Below are 9 crystals that contain strontium with their mean nearest-neighbour distance and longitudinal speed of sound. The values come from calculations with PET-OMat-S, run in UPET. These calculations do not show whether all of these crystals can be made. Some exist only on paper.

```
crystal              mean nearest-neighbour distance (Å)  longitudinal speed of sound (km/s)
Sr2NbAlO6 (P4/mmm)                                2.1026                               7.632
SrMgZnN2 (P2/m)                                   2.2479                               6.357
BaSrMn2O6 (Fm-3m)                                 2.1389                               6.119
SrAl2 (cubic Laves)                               3.0972                               5.710
SrCaZn4P4 (C2/m)                                  2.5603                               5.301
SrClF (P4/nmm)                                    2.7211                               4.503
SrCa2As2 (P-3m1)                                  3.0077                               4.327
RbSr3AsSe2 (P4/mmm)                               3.1023                               3.635
SrLi4Se2I2 (P4/mmm)                               2.7182                               3.293
```

The mean nearest-neighbour distance and the longitudinal speed of sound tend to move in opposite directions. A larger mean nearest-neighbour distance mostly goes with a lower longitudinal speed of sound. Compare SrAl2 and SrLi4Se2I2. SrAl2 has a larger mean nearest-neighbour distance, 3.0972 Å against 2.7182 Å. Yet its longitudinal speed of sound is higher, 5.710 km/s against 3.293 km/s.